## Computed distance to the site's neighbours and change in volume per atom of point defects in crystals that contain titanium

The following 14 point defects in crystals that contain titanium were calculated with PET-MAD-S 1.6. The program was UPET 0.3.1. The table shows their distance to the site's neighbours and change in volume per atom.

| crystal | crystal structure | defect | mean distance to neighbours (Å) | change in volume (%) |
|---|---|---|---|---|
| TiB | Pnma | N-doped, cell of 32 atoms | 1.718 | −1.645 |
| HfTi2N3 | Immm | 16.7% C | 2.167 | 1.144 |
| ZrTiTa2N4 | Pmm2 | Nb-doped, −1% biaxial strain in the (001) plane, cell of 32 atoms | 2.188 | −0.525 |
| ZrTi2N3 | I4/mmm | W-doped, cell of 30 atoms | 2.211 | 0.052 |
| TiNb2MoN4 | P-6m2 | Sb-doped, cell of 32 atoms | 2.318 | 2.159 |
| TiN | rock salt | 12.5% S | 2.331 | 6.856 |
| Ti3NbC4 | R-3m | 6.25% P | 2.345 | 2.665 |
| Ti3IrSi4 | Pm | 6.25% Ge | 2.633 | 0.822 |
| HfTiSi2 | Pmn2_1 | Ge-doped, cell of 32 atoms | 2.663 | 0.440 |
| TiTa4Mo5 | P4/mmm | V-doped, cell of 40 atoms | 2.729 | −0.448 |
| TiW7 | Cmmm | 3.57% Ta | 2.761 | 0.327 |
| Ti4AlRu5 | P4/mmm | 5% Hf | 2.859 | 0.703 |
| Ti | fcc | Ta-doped, cell of 27 atoms | 2.916 | 0.126 |
| TiAg | P4/nmm | 6.25% In | 2.941 | 0.299 |

The distance to the site's neighbours reaches its maximum for TiAg with 6.25% In and its minimum for N-doped TiB. The two values are 2.941 Å and 1.718 Å. Knowing the change in volume per atom of a crystal in this table does not tell us much about its distance to the site's neighbours. We may divide the table into two groups. The 5 crystals that contain nitrogen have a mean distance to the site's neighbours of 2.243 Å. The others have one of 2.618 Å.